Each row is one of 10 films that contain silicon. The band gap, electron affinity and ionisation energy come from calculations with revTPSS. The program was VASP 6.6.1. The structures were relaxed beforehand with r2SCAN.

```json
[
  {"crystal": "SiGeO4(001)", "crystal structure": "P-42_1m", "film": "5.6 Å", "band gap (eV)": 3.19, "electron affinity (eV)": 4.843, "ionisation energy (eV)": 8.03},
  {"crystal": "AlSiP3(001)", "crystal structure": "Pnma", "film": "12.1 Å", "band gap (eV)": 0.57, "electron affinity (eV)": 4.614, "ionisation energy (eV)": 5.19},
  {"crystal": "Si3As3N(0001)", "crystal structure": "P6_3/m", "film": "9.6 Å", "band gap (eV)": 1.23, "electron affinity (eV)": 4.037, "ionisation energy (eV)": 5.26},
  {"crystal": "SiO2(100)", "crystal structure": "rutile", "film": "10.5 Å", "band gap (eV)": 4.99, "electron affinity (eV)": 3.601, "ionisation energy (eV)": 8.59},
  {"crystal": "Si3Ge2Sn(11-20)", "crystal structure": "P3m1", "film": "8.1 Å, H-capped", "band gap (eV)": 1.19, "electron affinity (eV)": 3.461, "ionisation energy (eV)": 4.65},
  {"crystal": "HfSiO4(100)", "crystal structure": "P-42_1m", "film": "4.5 Å", "band gap (eV)": 5.19, "electron affinity (eV)": 2.961, "ionisation energy (eV)": 8.15},
  {"crystal": "Y2Si2O7(010)", "crystal structure": "P2_1/c", "film": "16.2 Å", "band gap (eV)": 4.46, "electron affinity (eV)": 1.945, "ionisation energy (eV)": 6.41},
  {"crystal": "LiSi2N3(110)", "crystal structure": "Cmc2_1", "film": "9.2 Å", "band gap (eV)": 3.76, "electron affinity (eV)": 1.657, "ionisation energy (eV)": 5.42},
  {"crystal": "Li2SiO3(110)", "crystal structure": "Cmc2_1", "film": "9.3 Å", "band gap (eV)": 4.52, "electron affinity (eV)": 1.194, "ionisation energy (eV)": 5.71},
  {"crystal": "MgSiO3(0001)", "crystal structure": "R-3", "film": "18.3 Å", "band gap (eV)": 4.12, "electron affinity (eV)": 0.761, "ionisation energy (eV)": 4.88}
]
```

Of all the crystals here, SiO2(100) has the highest ionisation energy: 8.59 eV. At the other end sits Si3Ge2Sn(11-20), with 4.65 eV. Here band gap and ionisation energy mostly rise together. A larger band gap usually comes with a higher ionisation energy.

Li2SiO3(110) is an exception. Its band gap is larger than that of SiGeO4(001) (4.52 eV against 3.19 eV). Yet its ionisation energy is lower: 5.71 eV against 8.03 eV. Split the table in two. The 6 crystals that contain oxygen have a mean ionisation energy of 6.96 eV. The others have a mean of 5.13 eV.